Listed here are 8 sulfur-doped crystals with their maximum gap near the Fermi level, distance to the site's neighbours and substitution energy, calculated with LDA in CP2K.

| crystal | crystal structure | defect | max. gap near the Fermi level (eV) | mean distance to neighbours (Å) | substitution energy (eV) |
|---|---|---|---|---|---|
| AlSe | P-6m2 | S-doped, cell of 32 atoms | 1.08 | 2.324 | -0.52 |
| Sb4Te3Se3 | – | S-doped, sheet, cell of 20 atoms | 0.42 | 2.662 | -0.18 |
| GeBi2Te4 | R-3m | S-doped, cell of 28 atoms | 0.42 | 2.758 | -0.12 |
| Ge2SnTe2Se | P3m1 | S-doped, cell of 24 atoms | 0.24 | 2.784 | -0.10 |
| GeBi4Te7 | P-3m1 | S-doped, cell of 36 atoms | 0.30 | 2.770 | -0.07 |
| BiSeI | Pnma | S-doped, cell of 24 atoms | 1.10 | 2.745 | 2.08 |
| ZnSiN2 | R3m | S-doped, cell of 28 atoms | 0.91 | 2.081 | 2.47 |
| Ge3N4 | Fd-3m | S-doped, cell of 28 atoms | 0.74 | 2.286 | 2.99 |

Of all entries, S-doped Ge2SnTe2Se has the largest distance to the site's neighbours (2.784 Å). S-doped ZnSiN2 has the smallest (2.081 Å). Where the distance to the site's neighbours is larger, the maximum gap near the Fermi level is usually smaller. The tendency does not hold for S-doped BiSeI and S-doped Ge3N4. Although the distance to the site's neighbours of S-doped BiSeI is larger (2.745 Å against 2.286 Å), its maximum gap near the Fermi level is larger (1.10 eV against 0.74 eV). The 4 crystals that contain tellurium have a mean distance to the site's neighbours of 2.744 Å. The others have a mean of 2.359 Å. S-doped GeBi2Te4 and S-doped BiSeI have nearly the same distance to the site's neighbours, 2.758 Å and 2.745 Å. Their maximum gaps near the Fermi level differ clearly, 0.42 eV against 1.10 eV. All defects are neutral, and their energies refer to exchange of atoms with the pure elements.